**Band gaps of crystals of space group C2/m**

Listed below are 6 crystals of space group C2/m together with their band gaps. These values were obtained from calculations with revTPSS performed in VASP 6.6.1. Before these calculations, the structures were relaxed with HSE06. The mean atomic mass given in the table was not a result of the calculations but followed directly from the chemical formula.

| crystal | mean atomic mass (u) | band gap (eV) |
|---|---|---|
| CdPb5S6 | 111.7 | 0.8 |
| LaAlAg2O4 | 55.7 | 1.5 |
| LaAlAu2O4 | 78.0 | 1.3 |
| YSc2Cu3O6 | 38.8 | 2.4 |
| Li2LaAlO4 | 30.5 | 2.8 |
| LaAlCu2O4 | 44.6 | 1.5 |

On the whole, the band gap decreased as the mean atomic mass increased, so that crystals with a higher mean atomic mass mostly had a smaller band gap. The band gap was largest for Li2LaAlO4, at 2.8 eV, and smallest for CdPb5S6, at 0.8 eV.

These results did not settle which of the crystals could actually be made. Some of them were purely hypothetical.